Below are 14 crystals of space group Fm-3m that contain oxygen. The columns give their lattice parameter a and density. These values come from PET-OMat-S calculations in UPET. Unlike the other values, the mean atomic mass is not computed. It comes from the formula alone.

| crystal | mean atomic mass (u) | a (Å) | density (g/cm³) |
|---|---|---|---|
| Ba2SrIrO6 | 65.05 | 8.665 | 6.6 |
| Ba2CaIrO6 | 60.30 | 8.461 | 6.6 |
| Ba2MgIrO6 | 58.72 | 8.176 | 7.1 |
| Sr2RuBiO6 | 58.13 | 8.433 | 6.4 |
| Sr2FeBiO6 | 53.61 | 8.221 | 6.4 |
| Sr2CoWO6 | 51.40 | 8.031 | 6.6 |
| BaCaSn2O6 | 51.08 | 8.261 | 6.0 |
| Ba2ZrTiO6 | 50.97 | 8.262 | 6.0 |
| Sr2CaWO6 | 49.52 | 8.371 | 5.6 |
| Al2SnPbO6 | 47.59 | 7.573 | 7.3 |
| LaLuAl2O6 | 46.38 | 7.495 | 7.3 |
| SrEuTi2O6 | 43.13 | 7.878 | 5.9 |
| Sr2AlSbO6 | 42.00 | 7.860 | 5.7 |
| Li2TaNbO6 | 38.37 | 7.948 | 5.1 |

The mean atomic mass mostly grows with the lattice parameter a. A few crystals may break this pattern. Compare Sr2CaWO6 with Ba2MgIrO6. The lattice parameter a is larger for Sr2CaWO6, at 8.371 Å against 8.176 Å. The mean atomic mass of Sr2CaWO6, 49.52 u, is nevertheless lower than that of Ba2MgIrO6, 58.72 u.